## Crystals of three elements compared by effective hole mass and effective electron mass

The table lists the effective hole mass and effective electron mass of 12 crystals of three elements, calculated with LDA in SIESTA. All structures were relaxed with PBE+D3(BJ) before these calculations. The formula alone fixes the mean atomic mass, so it is not a calculated result.

```
crystal,structure,mean atomic mass (u),hole mass (mₑ),electron mass (mₑ)
MoTeSe,P-6m2,101,0.79,0.73
WSeS,P-6m2,98,0.77,0.56
SbSI,Pnma,94,0.57,0.30
ZnSnSe2,R3m,86,0.32,0.33
Hf4SeS7,P3m1,85,0.61,0.48
MoSeS,P3m1,69,0.81,0.62
MgPbO2,Amm2,66,0.72,0.43
WMoO4,P-3m1,57,0.52,0.63
MgSnO2,Amm2,44,0.62,0.23
CaMgCl4,C2/m,34,1.24,0.66
MgGeO2,Amm2,32,0.49,0.35
ScB5N6,Amm2,15,1.39,0.68
```

ScB5N6 has the largest effective hole mass in the table, 1.39 mₑ, and ZnSnSe2 the smallest, 0.32 mₑ. The table shows a tendency for the effective electron mass to increase with the effective hole mass. MgPbO2 breaks the pattern relative to WMoO4. Its effective hole mass is larger (0.72 mₑ against 0.52 mₑ), and still its effective electron mass is smaller (0.43 mₑ against 0.63 mₑ). The effective hole mass increases steadily along MgGeO2 0.49 mₑ, MgSnO2 0.62 mₑ, MgPbO2 0.72 mₑ, where only one element moves down its group.